**Table of aluminium vacancies in crystals that contain platinum with their computed defect formation energy and density of states near the Fermi level**

For 6 aluminium vacancies in crystals that contain platinum we calculated the defect formation energy and density of states near the Fermi level with PBE in VASP, and the table collects the results.

```
crystal,crystal structure,defect,defect formation energy (eV),DOS within 0.4 eV of the Fermi level (states/eV per atom)
AlPtMo6,Pm-3,"Al vacancy, cell of 31 atoms",3.802,0.801
Ti4Al7Pt,Pmmm,"Al vacancy (site 3 of 5), cell of 23 atoms",2.360,0.664
Al10CuPt4,I4/mmm,"Al vacancy (site 2 of 3), cell of 29 atoms",2.356,0.396
Al2Pt,antifluorite,"Al vacancy, cell of 47 atoms",0.969,0.387
Al3Pt2,P-3m1,"Al vacancy (6-fold site), cell of 29 atoms",2.149,0.232
Al2PtIr,P4/mmm,"Al vacancy, cell of 31 atoms",1.757,0.231
```

The defect formation energy spans from 0.969 eV for the Al vacancy in Al2Pt up to 3.802 eV for the Al vacancy in AlPtMo6. In general, a higher defect formation energy comes with a higher density of states near the Fermi level in this table, with some exceptions. The Al vacancy in Al3Pt2 and the Al vacancy in Al2Pt go against the trend. The Al vacancy in Al3Pt2 has the higher defect formation energy of the two (2.149 eV versus 0.969 eV), but its density of states near the Fermi level of 0.232 states/eV per atom is lower than the 0.387 states/eV per atom we get for the Al vacancy in Al2Pt. For the Al vacancy in Ti4Al7Pt and the Al vacancy in Al10CuPt4 the defect formation energy is almost equal, 2.360 eV versus 2.356 eV. The density of states near the Fermi level is not: 0.664 states/eV per atom versus 0.396 states/eV per atom. We treat the defects as neutral, and the energies refer to exchanging atoms with the pure elements.